Crystals of space group P-6m2 that contain oxygen: mean nearest-neighbour distance and density

The table below lists mean nearest-neighbour distance and density for 9 crystals of space group P-6m2 that contain oxygen, calculated with PBEsol in SIESTA 5.4.2. The mean atomic mass needs no calculation. It is fixed by the formula.

```
crystal	mean nearest-neighbour distance (Å)	mean atomic mass (u)	density (g/cm³)
Ta2CO	2.230	97	14.6
Ag2SnPbO4	2.183	76	7.6
LaAgO2	2.384	70	6.5
Nb2CO	2.235	53	8.0
ZnCdO2	2.130	52	6.5
Cu3SeO2	1.957	50	6.2
V2CO	2.066	32	6.2
Na6CO	2.527	21	1.9
Al2CO	2.001	20	3.2
```

The table shows a tendency for mean atomic mass to be higher where density is higher. Nb2CO and Ag2SnPbO4 run against this tendency. Nb2CO has the higher density, 8.0 g/cm³ against 7.6 g/cm³, yet its mean atomic mass is lower: 53 u against 76 u. Ag2SnPbO4 has the heavier atoms, yet it is less dense than Nb2CO. The reason is the volume per atom: 16.64 Å³ for Ag2SnPbO4 against 11.11 Å³ for Nb2CO. Of all entries, Ta2CO shows the highest density and Na6CO the lowest: 14.6 g/cm³ against 1.9 g/cm³.